**Computed formation energy and estimated Vickers hardness for crystals that contain aluminium**

I computed the formation energy and estimated Vickers hardness of 8 crystals that contain aluminium at the PBEsol level with GPAW, and the table below summarizes the values.

```
crystal	structure	formation energy (eV/atom)	estimated Vickers hardness (GPa)
AlIn2Sb3	I-4m2	-0.0919	3.6
AlGaIn2Sb4	I-42m	-0.0955	3.7
Al2InSb3	P3m1	-0.0965	3.9
AlIn2Sb2P	Cm	-0.1540	4.1
Al4GaInAs6	C222	-0.3666	5.6
Al3As2N	I-4m2	-0.4779	7.0
Al3AsP2	Cc	-0.5268	6.5
AlN	zinc blende	-1.4255	17.7
```

In general, the estimated Vickers hardness is lower where the formation energy is higher, though not in every case. This does not hold for Al3As2N and Al3AsP2. Although the formation energy of Al3As2N is higher (-0.4779 eV/atom compared with -0.5268 eV/atom), its estimated Vickers hardness of 7.0 GPa is higher than the 6.5 GPa of Al3AsP2. The 5 crystals that contain indium have a mean estimated Vickers hardness of 4.2 GPa, compared with 10.4 GPa for the others.